Crystals of four elements: Young's modulus, maximum zone-centre phonon frequency without LO shift and density

The following table gathers the Young's modulus, maximum zone-centre phonon frequency without LO shift and density of 21 crystals of four elements. All values come from calculations with PET-MAD-S 1.6+D3(BJ), carried out in UPET.

```json
[
  {"crystal": "GaB5PN5 (Cm)", "Young's modulus (GPa)": 134.8, "max. phonon at Γ, no LO shift (cm⁻¹)": 1414.13, "density (g/cm³)": 2.586},
  {"crystal": "Al5SbAs3P (R3m)", "Young's modulus (GPa)": 95.1, "max. phonon at Γ, no LO shift (cm⁻¹)": 433.11, "density (g/cm³)": 3.652},
  {"crystal": "MgZn4Se4S (Imm2)", "Young's modulus (GPa)": 73.0, "max. phonon at Γ, no LO shift (cm⁻¹)": 370.68, "density (g/cm³)": 4.710},
  {"crystal": "BaScGeH (P-6m2)", "Young's modulus (GPa)": 80.0, "max. phonon at Γ, no LO shift (cm⁻¹)": 843.87, "density (g/cm³)": 4.730},
  {"crystal": "Ga6SbAsP4 (Pm)", "Young's modulus (GPa)": 110.7, "max. phonon at Γ, no LO shift (cm⁻¹)": 372.07, "density (g/cm³)": 4.736},
  {"crystal": "MgZnHgS3 (P3m1)", "Young's modulus (GPa)": 54.3, "max. phonon at Γ, no LO shift (cm⁻¹)": 412.15, "density (g/cm³)": 4.786},
  {"crystal": "Al2Ga2InAs5 (R3m)", "Young's modulus (GPa)": 92.3, "max. phonon at Γ, no LO shift (cm⁻¹)": 381.30, "density (g/cm³)": 4.808},
  {"crystal": "La2SeCl2F2 (R-3m)", "Young's modulus (GPa)": 65.2, "max. phonon at Γ, no LO shift (cm⁻¹)": 308.20, "density (g/cm³)": 4.972},
  {"crystal": "BaLiTeF (P4/nmm)", "Young's modulus (GPa)": 63.4, "max. phonon at Γ, no LO shift (cm⁻¹)": 378.96, "density (g/cm³)": 4.986},
  {"crystal": "Sc3Al4InN8 (R-3m)", "Young's modulus (GPa)": 413.0, "max. phonon at Γ, no LO shift (cm⁻¹)": 740.72, "density (g/cm³)": 4.987},
  {"crystal": "Cs2TaNbS6 (Fm-3m)", "Young's modulus (GPa)": 130.8, "max. phonon at Γ, no LO shift (cm⁻¹)": 446.08, "density (g/cm³)": 5.194},
  {"crystal": "AlGaIn4As6 (Cm)", "Young's modulus (GPa)": 76.7, "max. phonon at Γ, no LO shift (cm⁻¹)": 343.35, "density (g/cm³)": 5.345},
  {"crystal": "In3SbSe4S2 (Cm)", "Young's modulus (GPa)": 30.4, "max. phonon at Γ, no LO shift (cm⁻¹)": 304.05, "density (g/cm³)": 5.553},
  {"crystal": "AlTlAsP (P3m1)", "Young's modulus (GPa)": 75.0, "max. phonon at Γ, no LO shift (cm⁻¹)": 376.76, "density (g/cm³)": 5.641},
  {"crystal": "AlGa3TlAs5 (R3m)", "Young's modulus (GPa)": 87.4, "max. phonon at Γ, no LO shift (cm⁻¹)": 370.75, "density (g/cm³)": 5.655},
  {"crystal": "Cu2WSe2S2 (Fmm2)", "Young's modulus (GPa)": 46.3, "max. phonon at Γ, no LO shift (cm⁻¹)": 436.39, "density (g/cm³)": 5.690},
  {"crystal": "ZrHf2Se4S2 (Cm)", "Young's modulus (GPa)": 52.9, "max. phonon at Γ, no LO shift (cm⁻¹)": 297.42, "density (g/cm³)": 6.274},
  {"crystal": "GeSnBi4Se8 (Cm)", "Young's modulus (GPa)": 48.0, "max. phonon at Γ, no LO shift (cm⁻¹)": 205.88, "density (g/cm³)": 7.068},
  {"crystal": "BiSbN2F2 (C2/c)", "Young's modulus (GPa)": 101.8, "max. phonon at Γ, no LO shift (cm⁻¹)": 712.49, "density (g/cm³)": 7.553},
  {"crystal": "W2Mo2TeSe7 (P3m1)", "Young's modulus (GPa)": 66.6, "max. phonon at Γ, no LO shift (cm⁻¹)": 352.49, "density (g/cm³)": 8.057},
  {"crystal": "Tl2Pt4Bi3I3 (Cm)", "Young's modulus (GPa)": 32.9, "max. phonon at Γ, no LO shift (cm⁻¹)": 153.50, "density (g/cm³)": 10.693}
]
```

The Young's modulus is highest for Sc3Al4InN8, where it reaches 413.0 GPa, and lowest for In3SbSe4S2, where it comes to 30.4 GPa. On the whole, crystals with a higher Young's modulus also tend to have a higher maximum zone-centre phonon frequency without LO shift, although the trend is not without exceptions. AlGaIn4As6 is one case that doesn't fit. Its Young's modulus of 76.7 GPa is higher than the 46.3 GPa of Cu2WSe2S2. Its maximum zone-centre phonon frequency without LO shift of 343.35 cm⁻¹ is lower than the 436.39 cm⁻¹ of Cu2WSe2S2. The 3 crystals that contain nitrogen have a mean Young's modulus of 216.5 GPa, while the remaining ones average 71.2 GPa.